We calculated Young's modulus and minimum optical phonon frequency for 11 crystals of three elements with PET-OMat-S+D3(BJ), using UPET, and put the results in the table below.

| crystal | structure | Young's modulus (GPa) | min. optical phonon at Γ (cm⁻¹) |
|---|---|---|---|
| HfVO4 | P2_1 | 263 | 137.0 |
| Pt3SnS8 | P-3m1 | 97 | 98.6 |
| In5As3N2 | C2 | 83 | 60.3 |
| Zr3HfSe8 | P-3m1 | 71 | 65.8 |
| SiGe5P8 | Cc | 68 | 54.3 |
| In5Sb2As3 | C2 | 58 | 49.1 |
| Ga3Se2S | Cm | 50 | 56.1 |
| MgMnTe2 | Pmn2_1 | 27 | 29.2 |
| Cs3BrCl2 | Immm | 16 | 39.6 |
| ZrHfCl8 | P2 | 15 | 41.1 |
| SnPbCl6 | R3 | 14 | 40.5 |

HfVO4 has the highest Young's modulus here, 263 GPa. At the other end is SnPbCl6, with 14 GPa. There's a general trend here: the higher the minimum optical phonon frequency, the higher the Young's modulus, more or less. ZrHfCl8 and MgMnTe2 don't follow the trend. The minimum optical phonon frequency of ZrHfCl8 is 41.1 cm⁻¹, that of MgMnTe2 29.2 cm⁻¹, yet ZrHfCl8 has the lower Young's modulus: 15 GPa against 27 GPa.